### Table of calculated Fermi velocities for crystals of three elements

For 18 crystals of three elements, the Fermi velocities were calculated with r2SCAN. The calculations were performed with VASP 6.6.1, and the results are collected in the table. Prior to these calculations, all structures had been relaxed with rev-vdW-DF2. Mean atomic masses were obtained from the chemical formulas rather than from the calculations.

```json
[
  {"crystal": "SiBiI", "structure": "P3m1", "mean atomic mass (u)": 121, "mean Fermi velocity (×10⁵ m/s)": 5.536},
  {"crystal": "HgBiS2", "structure": "P3m1", "mean atomic mass (u)": 118, "mean Fermi velocity (×10⁵ m/s)": 4.403},
  {"crystal": "VGaSn2", "structure": "R3m", "mean atomic mass (u)": 90, "mean Fermi velocity (×10⁵ m/s)": 3.801},
  {"crystal": "CuBiS2", "structure": "P3m1", "mean atomic mass (u)": 84, "mean Fermi velocity (×10⁵ m/s)": 3.480},
  {"crystal": "TiSiTe2", "structure": "Pmm2", "mean atomic mass (u)": 83, "mean Fermi velocity (×10⁵ m/s)": 2.279},
  {"crystal": "IrSO", "structure": "P3m1", "mean atomic mass (u)": 80, "mean Fermi velocity (×10⁵ m/s)": 2.202},
  {"crystal": "YAuO2", "structure": "P4mm", "mean atomic mass (u)": 79, "mean Fermi velocity (×10⁵ m/s)": 2.300},
  {"crystal": "GaAuO2", "structure": "P4mm", "mean atomic mass (u)": 75, "mean Fermi velocity (×10⁵ m/s)": 2.196},
  {"crystal": "CsGaO2", "structure": "P4/mmm", "mean atomic mass (u)": 59, "mean Fermi velocity (×10⁵ m/s)": 2.880},
  {"crystal": "CuSnO2", "structure": "Pm", "mean atomic mass (u)": 54, "mean Fermi velocity (×10⁵ m/s)": 3.994},
  {"crystal": "ZnSnN2", "structure": "P-6m2", "mean atomic mass (u)": 53, "mean Fermi velocity (×10⁵ m/s)": 2.981},
  {"crystal": "MnSnN2", "structure": "P3m1", "mean atomic mass (u)": 50, "mean Fermi velocity (×10⁵ m/s)": 4.700},
  {"crystal": "InBP2", "structure": "P-6m2", "mean atomic mass (u)": 47, "mean Fermi velocity (×10⁵ m/s)": 2.946},
  {"crystal": "ZnGeN2", "structure": "P-6m2", "mean atomic mass (u)": 42, "mean Fermi velocity (×10⁵ m/s)": 3.296},
  {"crystal": "ZnSiN2", "structure": "P-6m2", "mean atomic mass (u)": 30, "mean Fermi velocity (×10⁵ m/s)": 3.470},
  {"crystal": "MgCuO2", "structure": "P4mm", "mean atomic mass (u)": 30, "mean Fermi velocity (×10⁵ m/s)": 6.543},
  {"crystal": "B2AsN", "structure": "P-3m1", "mean atomic mass (u)": 28, "mean Fermi velocity (×10⁵ m/s)": 9.321},
  {"crystal": "ScBN2", "structure": "P-6m2", "mean atomic mass (u)": 21, "mean Fermi velocity (×10⁵ m/s)": 1.856}
]
```

- The Fermi velocity ranges from 1.856 ×10⁵ m/s for ScBN2 to 9.321 ×10⁵ m/s for B2AsN.
- No clear relation between the Fermi velocity and the mean atomic mass is apparent in this table.
- CuBiS2 and ZnSiN2 have nearly the same Fermi velocity (3.480 ×10⁵ m/s and 3.470 ×10⁵ m/s), but their mean atomic masses differ clearly (84 u and 30 u).